# Lattice parameter a and band gap in crystals of space group Cmmm

The table below lists the lattice parameter a and band gap of 15 crystals of space group Cmmm, all of which I calculated with HSE06 in VASP.

| crystal | a (Å) | band gap (eV) |
|---|---|---|
| Zn2GeO4 | 5.47 | 2.93 |
| Ba4TiRuO8 | 5.69 | 1.72 |
| Sc3GaN4 | 6.22 | 1.57 |
| KTaO3 | 5.85 | 3.57 |
| ScAlIn2N4 | 6.33 | 2.22 |
| Zn2SnO4 | 5.73 | 2.48 |
| ZrTi2GeO8 | 6.46 | 3.58 |
| Zn2PbO4 | 5.89 | 1.49 |
| Sc3AlN4 | 6.20 | 1.31 |
| Sc3InN4 | 6.38 | 1.85 |
| AlGaIn2N4 | 6.24 | 1.85 |
| YAlIn2N4 | 6.46 | 1.53 |
| Zn2SiO4 | 5.31 | 3.78 |
| ZrHfTi2O8 | 6.61 | 3.75 |
| ZrTi2SiO8 | 6.34 | 3.51 |

The band gap ranges from 1.31 eV for Sc3AlN4 to 3.78 eV for Zn2SiO4. Knowing the band gap of a crystal in this table tells little about its lattice parameter a. Zn2SiO4 and ZrHfTi2O8 have nearly the same band gap, 3.78 eV and 3.75 eV, but clearly different lattice parameters a: 5.31 Å and 6.61 Å. In the series Sc3AlN4 1.31 eV, Sc3GaN4 1.57 eV, Sc3InN4 1.85 eV a single element is replaced by the next one down its group each time, and each replacement raises the band gap. Averaged over the 3 crystals that contain zirconium, the band gap comes to 3.61 eV, against 2.19 eV for the rest.